# Calculated values of gap between filled and empty levels and maximum atomic spin moment for a set of fluorine interstitials

For this table we calculated the gap between filled and empty levels and maximum atomic spin moment of 17 fluorine interstitials, using PBEsol as implemented in Quantum ESPRESSO 7.5.

| crystal | crystal structure | defect | gap between filled and empty levels (eV) | max. spin moment of an atom (μB) |
|---|---|---|---|---|
| NaF | rock salt | F interstitial, cell of 33 atoms | 1.4 | 0.437 |
| LiAsF6 | R-3 | F interstitial, cell of 33 atoms | 1.3 | 0.704 |
| Zr3HfO8 | Pmm2 | F interstitial, cell of 25 atoms | 0.0 | 0.088 |
| HfTiO4 | P2_1/m | F interstitial, cell of 25 atoms | 0.0 | 0.168 |
| GeO2 | P3_221 | F interstitial, cell of 28 atoms | 0.8 | 0.490 |
| ScNb2InO8 | P2 | F interstitial, cell of 25 atoms | 1.0 | 0.467 |
| BaPbF6 | R-3m | F interstitial, +1.6% biaxial strain in the (0001) plane, cell of 25 atoms | 0.4 | 0.361 |
| ZnWO4 | P2/c | F interstitial, cell of 25 atoms | 0.9 | 0.566 |
| Si3GeO8 | C2 | F interstitial, cell of 25 atoms | 0.2 | 0.261 |
| Mg2SiO4 | spinel | F interstitial, cell of 29 atoms | 1.2 | 0.488 |
| Li4NF | I4_1/a | F interstitial, cell of 25 atoms | 0.0 | 0.237 |
| NiO | R-3m | F interstitial, cell of 29 atoms | 0.1 | 1.239 |
| ScAl2N3 | Cm | F interstitial, cell of 37 atoms | 0.0 | 0.097 |
| SiO2 | P4_2/mnm | F interstitial, cell of 25 atoms | 1.1 | 0.485 |
| K3Ta2NbO9 | P4/mmm | F interstitial, cell of 31 atoms | 1.1 | 0.480 |
| Li2TaNbO6 | R3 | F interstitial, cell of 41 atoms | 0.0 | 0.158 |
| InGaZnO4 | R3m | F interstitial, cell of 29 atoms | 0.0 | 0.126 |

As a rule of thumb for this set, the larger the maximum atomic spin moment, the larger the gap between filled and empty levels, with some exceptions. An example that goes the other way: the maximum atomic spin moment of the F interstitial in NiO (1.239 μB) is larger than that of the F interstitial in NaF (0.437 μB), and still the F interstitial in NiO has a smaller gap between filled and empty levels, 0.1 eV compared with 1.4 eV. Among the crystals in the table, the F interstitial in NiO has the largest maximum atomic spin moment at 1.239 μB, and the F interstitial in Zr3HfO8 has the smallest at 0.088 μB.